### Densities of states near the Fermi level of crystals that contain cobalt

Using VASP 6.6.1 with optB86b-vdW, we obtained the densities of states near the Fermi level of 13 crystals that contain cobalt, listed below. We used structures previously relaxed at the PBE level. The mean atomic mass comes from the formula alone and needs no calculation.

```
crystal            mean atomic mass (u)  DOS within 0.2 eV of the Fermi level (states/eV per atom)
CoNi2Pt (C2/m)                     92.8                                                       1.31
CoWSi2 (P4/mmm)                    74.7                                                       0.63
HfCo2Si2 (I4/mmm)                  70.5                                                       0.53
CoPt2Si6 (Immm)                    68.6                                                       0.18
CoCu (WC type)                     61.2                                                       1.05
TiCo4Ge (P-6m2)                    59.4                                                       1.07
CoPtRuSi6 (P3m1)                   58.2                                                       0.36
CoIrRuSi6 (P3m1)                   57.9                                                       0.36
Al2CoRh (P4/mmm)                   54.0                                                       0.36
CoPdRuSi6 (P3m1)                   48.3                                                       0.33
CoNiRuSi6 (P3m1)                   43.0                                                       0.37
CoSi2 (fluorite)                   38.4                                                       0.35
CoNi2Si6 (Immm)                    38.3                                                       0.17
```

As a general tendency, the mean atomic mass is higher in crystals whose density of states near the Fermi level is higher. An exception appears for CoNiRuSi6 and CoPt2Si6, where CoNiRuSi6 has the higher density of states near the Fermi level (0.37 states/eV per atom against 0.18 states/eV per atom) but a lower mean atomic mass (43.0 u against 68.6 u).